**Calculated electron affinity, minimum direct gap and ionisation energy of films that contain nitrogen**

The following table summarises calculated electron affinity, minimum direct gap and ionisation energy for 9 films that contain nitrogen, obtained with rVV10 in VASP. The geometries were taken from an earlier relaxation with PBE.

\begin{tabular}{lrrrrr}
\hline
crystal & crystal structure & film & electron affinity (eV) & minimum direct gap (eV) & ionisation energy (eV) \\
\hline
Si2GeN4(010) & P2\_1/m & 7.5 Å & 5.068 & 0.9 & 5.96 \\
Si3N4(0001) & P6\_3/m & 7.3 Å & 4.190 & 1.7 & 5.92 \\
ZnGeN2(11-20) & R3m & 9.7 Å & 5.341 & 0.3 & 5.57 \\
AlBN2(11-20) & P3m1 & 8.6 Å & 2.770 & 2.6 & 5.33 \\
Al2GaInN4(100) & I-4 & 11.5 Å & 4.621 & 0.5 & 4.96 \\
YSc2In2N5(110) & C2/m & 9.4 Å & 3.649 & 0.6 & 4.22 \\
YScInN3(010) & Imm2 & 9.5 Å & 2.859 & 1.4 & 4.13 \\
NaGeN(11-20) & P6\_3mc & 9.3 Å & 2.394 & 0.9 & 3.28 \\
Y2Sc3AlN6(010) & C2/m & 14.6 Å & 2.744 & 0.5 & 3.21 \\
\hline
\end{tabular}

Among all entries, the largest electron affinity is found for ZnGeN2(11-20) and the smallest electron affinity for NaGeN(11-20), with values of 5.341 eV and 2.394 eV respectively. The electron affinity and the ionisation energy broadly rise together. Where the electron affinity is larger, the ionisation energy is usually higher too.

Comparing YSc2In2N5(110) with AlBN2(11-20) shows a departure from the tendency: YSc2In2N5(110) has the larger electron affinity (3.649 eV versus 2.770 eV) but the lower ionisation energy (4.22 eV versus 5.33 eV). Although the electron affinity of AlBN2(11-20) (2.770 eV) is close to that of Y2Sc3AlN6(010) (2.744 eV), the ionisation energy is 5.33 eV for the one and 3.21 eV for the other. Taking the 3 crystals that contain yttrium as one group, their mean electron affinity comes to 3.084 eV, against 4.064 eV for all other crystals in the table.